The table lists lattice parameter c, mean nearest-neighbour distance and density of states near the Fermi level for 15 crystals of the WC type, calculated with LAK in VASP.

| crystal | c (Å) | mean nearest-neighbour distance (Å) | DOS within 0.2 eV of the Fermi level (states/eV per atom) |
|---|---|---|---|
| InN | 2.94 | 2.385 | 0.05 |
| NbN | 2.93 | 2.268 | 0.06 |
| HfSe | 3.64 | 2.739 | 0.07 |
| ZrSe | 3.67 | 2.782 | 0.09 |
| WC | 2.85 | 2.207 | 0.12 |
| WP | 3.20 | 2.466 | 0.36 |
| TaAl | 4.64 | 2.879 | 0.39 |
| WN | 2.92 | 2.203 | 0.50 |
| NbAl | 4.67 | 2.895 | 0.53 |
| VAl | 4.42 | 2.725 | 0.57 |
| CrN | 2.61 | 2.030 | 0.74 |
| ZrN | 2.93 | 2.342 | 0.76 |
| VSe | 3.27 | 2.531 | 0.89 |
| LuHf | 5.33 | 3.301 | 1.10 |
| FeCo | 3.94 | 2.430 | 1.77 |

The table shows a tendency for mean nearest-neighbour distance to follow lattice parameter c. Crystals with a larger lattice parameter c mostly have a larger mean nearest-neighbour distance. An exception: VAl has a larger lattice parameter c than ZrSe (4.42 Å, 3.67 Å), while its mean nearest-neighbour distance of 2.725 Å is smaller than the 2.782 Å of ZrSe. Averaged over the 3 crystals that contain aluminium, lattice parameter c is 4.58 Å. Over the remaining crystals it is 3.35 Å. In the series VAl 4.42 Å, NbAl 4.67 Å, TaAl 4.64 Å, lattice parameter c goes up at some steps and down at others.